**Density of states near the Fermi level and defect formation energy for nitrogen interstitials in crystals that contain nitrogen**

Calculated density of states near the Fermi level and defect formation energy of 16 nitrogen interstitials in crystals that contain nitrogen are given below. Method: PBE. Program: Quantum ESPRESSO.

| crystal | crystal structure | defect | DOS within 0.4 eV of the Fermi level (states/eV per atom) | defect formation energy (eV) |
|---|---|---|---|---|
| TiCrN2 | P4/mmm | N interstitial, cell of 33 atoms | 0.519 | 3.897 |
| Ti2N | P4_2/mnm | N interstitial, cell of 25 atoms | 0.481 | 2.578 |
| HfTiN | Cmmm | N interstitial, cell of 25 atoms | 0.462 | −2.814 |
| MoN | P6_3/mmc | N interstitial, cell of 33 atoms | 0.400 | 3.838 |
| TaW2N3 | P-6m2 | N interstitial, cell of 25 atoms | 0.383 | 3.430 |
| ZrTiN2 | R-3m | N interstitial, cell of 29 atoms | 0.365 | 3.779 |
| Zr3Ti2N5 | R-3m | N interstitial, cell of 41 atoms | 0.359 | 3.535 |
| ZrN | I4/mmm | N interstitial, −0.75% biaxial strain in the (001) plane, cell of 33 atoms | 0.315 | 6.758 |
| NbV2N3 | P-6m2 | N interstitial, cell of 25 atoms | 0.305 | 4.621 |
| HfTiCN | R3m | N interstitial, cell of 29 atoms | 0.273 | 2.544 |
| Hf5CN4 | R-3m | N interstitial, cell of 31 atoms | 0.248 | 2.777 |
| ZrHfN2 | P-6m2 | N interstitial, cell of 37 atoms | 0.244 | 3.030 |
| TaNbN2 | Pmma | N interstitial, cell of 33 atoms | 0.235 | 4.188 |
| HfMoN2 | P-6m2 | N interstitial, cell of 37 atoms | 0.235 | 3.405 |
| NbN | WC type | N interstitial, cell of 55 atoms | 0.154 | 6.346 |
| Ta5NbN6 | Cm | N interstitial, cell of 25 atoms | 0.101 | 1.017 |

Density of states near the Fermi level and defect formation energy show no clear relation in this table. Charge state: neutral. Reference for atoms added or removed: the pure elements.